Calculated density of states near the Fermi level and Fermi velocity of crystals of space group P4/mmm

The table lists density of states near the Fermi level and Fermi velocity for 8 crystals of space group P4/mmm, calculated with PBE in FLEUR MaX-R8.1. Before these calculations, each structure was relaxed with PBEsol.

| crystal | DOS within 0.2 eV of the Fermi level (states/eV per atom) | mean Fermi velocity (×10⁵ m/s) |
|---|---|---|
| NbRu | 1.159 | 4.7 |
| TiIr2W | 0.843 | 4.5 |
| MnAl2Fe | 0.771 | 2.7 |
| TaVW2 | 0.750 | 5.9 |
| TaAl2Rh | 0.518 | 5.0 |
| GaInSe2 | 0.387 | 8.4 |
| InCdTeSe | 0.221 | 11.4 |
| ScAlP2 | 0.175 | 6.0 |

The highest density of states near the Fermi level belongs to NbRu (1.159 states/eV per atom), the lowest to ScAlP2 (0.175 states/eV per atom). By and large, the crystals with the higher density of states near the Fermi level are those with the lower Fermi velocity. Against this tendency, the density of states near the Fermi level of NbRu exceeds that of MnAl2Fe (1.159 states/eV per atom against 0.771 states/eV per atom), while its Fermi velocity is higher: 4.7 ×10⁵ m/s against 2.7 ×10⁵ m/s.